Films with (100) faces that contain carbon: calculated work function, surface energy and mean nearest-neighbour distance

This table records the calculated work function, surface energy and mean nearest-neighbour distance for 11 films with (100) faces that contain carbon. All calculations were done with PBE in GPAW.

```
crystal         crystal structure    film  work function (eV)  surface energy (J/m²)  mean nearest-neighbour distance (Å)
CaSc2CO2(100)              I4/mmm   5.9 Å               2.532                  1.188                                2.163
Ti2SiC(100)                Pmn2_1   6.0 Å               3.891                  1.963                                2.108
Hf2VC3(100)                  C2/m  20.3 Å               3.952                  1.449                                2.170
TaNbC2(100)                  C2/m  11.1 Å               3.967                  3.154                                2.179
Nb2TeC(100)                  Imm2   4.8 Å               4.072                  0.988                                2.246
WMoC2(100)                   Imm2   7.3 Å               4.438                  3.533                                2.120
Ge5C(100)                    Imm2   5.7 Å               4.746                  0.903                                2.163
Si2Ge2SnC(100)               Imm2   7.7 Å               4.748                  1.048                                2.098
Si2GeC(100)                Pmn2_1   5.2 Å               4.780                  1.191                                2.011
Si3C(100)                    Fmm2   5.1 Å               4.837                  1.370                                1.888
Si2PbC3(100)                 Imm2   8.2 Å               4.934                  2.023                                1.913
```

The mean nearest-neighbour distance did not follow the surface energy in any clear way across these crystals. Among the crystals in the table, 3 contain germanium. Their mean surface energy came to 1.047 J/m², while the remaining crystals averaged 1.958 J/m².